### Effective electron mass, formation energy and band gap computed for crystals of space group R3m that contain sulfur

For 12 crystals of space group R3m that contain sulfur, the effective electron mass, formation energy and band gap given below were obtained from PBEsol calculations performed with SIESTA 5.4.2.

```json
[
  {"crystal": "Cd7Se2S5", "electron mass (mₑ)": 0.10, "formation energy (eV/atom)": -0.62, "band gap (eV)": 0.72},
  {"crystal": "Zn3CdSe2S2", "electron mass (mₑ)": 0.12, "formation energy (eV/atom)": -0.66, "band gap (eV)": 1.36},
  {"crystal": "Zn4HgSeS4", "electron mass (mₑ)": 0.13, "formation energy (eV/atom)": -0.64, "band gap (eV)": 1.00},
  {"crystal": "ZnAlAsS", "electron mass (mₑ)": 0.16, "formation energy (eV/atom)": -0.59, "band gap (eV)": 1.35},
  {"crystal": "Mg5Se2S3", "electron mass (mₑ)": 0.23, "formation energy (eV/atom)": -1.38, "band gap (eV)": 2.63},
  {"crystal": "Mg5Te4S", "electron mass (mₑ)": 0.23, "formation energy (eV/atom)": -0.90, "band gap (eV)": 1.86},
  {"crystal": "Mg4CdS5", "electron mass (mₑ)": 0.23, "formation energy (eV/atom)": -1.29, "band gap (eV)": 2.35},
  {"crystal": "Pt4TeS7", "electron mass (mₑ)": 0.36, "formation energy (eV/atom)": -0.42, "band gap (eV)": 0.84},
  {"crystal": "ZnPbTeS", "electron mass (mₑ)": 0.40, "formation energy (eV/atom)": -0.30, "band gap (eV)": 0.47},
  {"crystal": "MgZn4PbS6", "electron mass (mₑ)": 0.94, "formation energy (eV/atom)": -0.76, "band gap (eV)": 0.90},
  {"crystal": "YAgTeS", "electron mass (mₑ)": 0.99, "formation energy (eV/atom)": -1.12, "band gap (eV)": 1.07},
  {"crystal": "Zn4PbSeS4", "electron mass (mₑ)": 1.01, "formation energy (eV/atom)": -0.63, "band gap (eV)": 0.62}
]
```

In general, a higher formation energy is accompanied by a smaller band gap. One departure from the trend involves ZnAlAsS and MgZn4PbS6: ZnAlAsS has the higher formation energy of the two (-0.59 eV/atom versus -0.76 eV/atom) but the larger band gap (1.35 eV versus 0.90 eV).

The trend is also broken by Zn3CdSe2S2 relative to YAgTeS: despite a higher formation energy (-0.66 eV/atom versus -1.12 eV/atom), Zn3CdSe2S2 shows a band gap of 1.36 eV, which is larger than the 1.07 eV of YAgTeS. The band gap is largest for Mg5Se2S3 (2.63 eV) and smallest for ZnPbTeS (0.47 eV). The mean band gap is 1.94 eV for the 4 crystals that contain magnesium and 0.93 eV for the rest of the set.